## Calculated density and density of states near the Fermi level, crystals that contain selenium

Below are density and density of states near the Fermi level for 16 crystals that contain selenium. All numbers come from our own PBE calculations in GPAW.

```
crystal	structure	density (g/cm³)	DOS within 0.2 eV of the Fermi level (states/eV per atom)
NiSe	wurtzite	6.021	1.149
CoPdSe2	R-3m	7.187	0.903
W4BSe	I-4m2	14.900	0.794
Ba2AlAsSe6	P4/mmm	5.218	0.676
Hg2TeSe	R-3m	9.457	0.589
TaVSe5	I4mm	3.927	0.569
Zn3Te2Se	P-3m1	6.581	0.408
PtTeSe	P-3m1	9.528	0.402
Cu3AsSe4	I-42m	5.410	0.391
TaWSe8	P422	7.197	0.328
Zn2TeSe	R-3m	6.504	0.324
Ba2NbAlSe6	P4/mmm	5.377	0.306
GaGeBiSe4	I-4m2	6.249	0.295
Pt3Te2Se4	C2/m	9.099	0.287
TaGaSe4	Cmmm	6.355	0.191
Cd2TeSe	Amm2	6.334	0.173
```

Comparing the density with the density of states near the Fermi level across the table reveals no clear pattern. Among these crystals, NiSe shows the highest density of states near the Fermi level (1.149 states/eV per atom), while Cd2TeSe shows the lowest (0.173 states/eV per atom). A close match in density (7.187 g/cm³ for CoPdSe2, 7.197 g/cm³ for TaWSe8) goes with a clear difference in density of states near the Fermi level (0.903 states/eV per atom against 0.328 states/eV per atom).